This table covers densities of states near the Fermi level for 12 crystals of space group P-6. The numbers come from calculations. They were run in CP2K 2026.2 with PBEsol. A separate method was used for the structures. They were relaxed with r2SCAN first. The atomic mass column needs no calculation. The formula fixes it.

```
crystal   DOS within 0.2 eV of the Fermi level (states/eV per atom)  mean atomic mass (u)
Ta2NbN3                                                        0.11                    83
Ta2VN3                                                         0.22                    76
TaNbVN3                                                        0.25                    61
TiTaVN3                                                        0.26                    54
HfTaVN3                                                        0.34                    75
Ta2WN3                                                         0.38                    98
ZrTaVN3                                                        0.39                    61
Hf6FeTeS                                                       0.65                   143
Ta2RuN3                                                        0.67                    84
NbMo2N3                                                        0.80                    54
Zr6FeTeS                                                       0.86                    85
Ti6FeTeS                                                       1.03                    56
```

The mean atomic mass and the density of states near the Fermi level show no clear relation in this table. A similar mean atomic mass does not mean a similar density of states near the Fermi level. Ta2NbN3 has 83 u and Ta2RuN3 has 84 u. Yet their density of states near the Fermi level values are 0.11 states/eV per atom and 0.67 states/eV per atom. Among these crystals, Ti6FeTeS has the highest density of states near the Fermi level. Ta2NbN3 has the lowest one.